The table lists the density of states near the Fermi level, surface energy and mean nearest-neighbour distance of 8 films with (001) faces, which we calculate with PBE in Quantum ESPRESSO 7.5.

| crystal | crystal structure | film | DOS within 0.2 eV of the Fermi level (states/eV per atom) | surface energy (J/m²) | mean nearest-neighbour distance (Å) |
|---|---|---|---|---|---|
| Zr(001) | fcc | 11.3 Å | 1.84 | 1.40 | 3.10 |
| Au(001) | fcc | 10.4 Å | 0.30 | 0.89 | 2.92 |
| Nb(001) | bcc | 11.6 Å | 1.32 | 2.37 | 2.80 |
| Ti(001) | fcc | 6.2 Å | 2.33 | 1.64 | 2.80 |
| Nb5Sb4(001) | I4/m | 5.4 Å | 0.76 | 1.45 | 2.76 |
| Mo3Si4Ge2(001) | C2/m | 6.2 Å | 0.66 | 1.78 | 2.58 |
| Cu(001) | fcc | 9.1 Å | 0.29 | 1.47 | 2.53 |
| TiC(001) | rock salt | 13.0 Å | 0.13 | 1.62 | 2.13 |

- The highest density of states near the Fermi level belongs to Ti(001), with 2.33 states/eV per atom. At the other end, the density of states near the Fermi level of TiC(001) is lowest, with 0.13 states/eV per atom.
- In most cases, the crystal with the larger mean nearest-neighbour distance also has the higher density of states near the Fermi level.
- Compared with Nb5Sb4(001), Au(001) has a larger mean nearest-neighbour distance (2.92 Å against 2.76 Å) but a lower density of states near the Fermi level (0.30 states/eV per atom against 0.76 states/eV per atom), contrary to the trend.